### Crystals of two elements: minimum direct gap, electronic permittivity and birefringence

The table lists minimum direct gap, electronic permittivity and birefringence for 15 crystals of two elements, calculated with PBE+D3(BJ) in Quantum ESPRESSO.

| crystal | minimum direct gap (eV) | electronic relative permittivity | birefringence, extraordinary less ordinary index |
|---|---|---|---|
| BiI3 (R-3) | 2.39 | 6.8 | -0.256 |
| ZnCl2 (R-3m) | 4.30 | 3.6 | -0.195 |
| CdCl2 (P6_3mc) | 3.55 | 3.5 | -0.174 |
| CdBr2 (P6_3mc) | 2.81 | 4.2 | -0.173 |
| CaI2 (P6_3mc) | 4.13 | 3.9 | -0.070 |
| BaI2 (P-62m) | 2.95 | 4.5 | -0.036 |
| Rb2S (antifluorite) | 2.47 | 3.2 | 0.000 |
| NaF (rock salt) | 6.26 | 1.9 | 0.000 |
| AlF3 (ReO3 type) | 8.49 | 1.9 | 0.000 |
| MgO (rock salt) | 4.78 | 3.2 | 0.000 |
| MgO (P6_3/mmc) | 3.43 | 3.0 | 0.009 |
| MgTe (wurtzite) | 2.58 | 5.6 | 0.026 |
| CaBr2 (rutile) | 4.44 | 3.2 | 0.027 |
| BaO2 (I4/mmm) | 2.33 | 3.6 | 0.060 |
| AsF5 (I4/m) | 3.76 | 2.1 | 0.093 |

Sorting by minimum direct gap roughly reverses the order by electronic permittivity, with lower electronic permittivities mostly among crystals of larger minimum direct gap. Not every pair fits. Although the minimum direct gap of CaI2 is larger than that of Rb2S (4.13 eV, 2.47 eV), its electronic permittivity, 3.9, is higher than the 3.2 of Rb2S. Averaged over the 3 crystals that contain fluorine, the minimum direct gap is 6.17 eV, against 3.35 eV for the rest.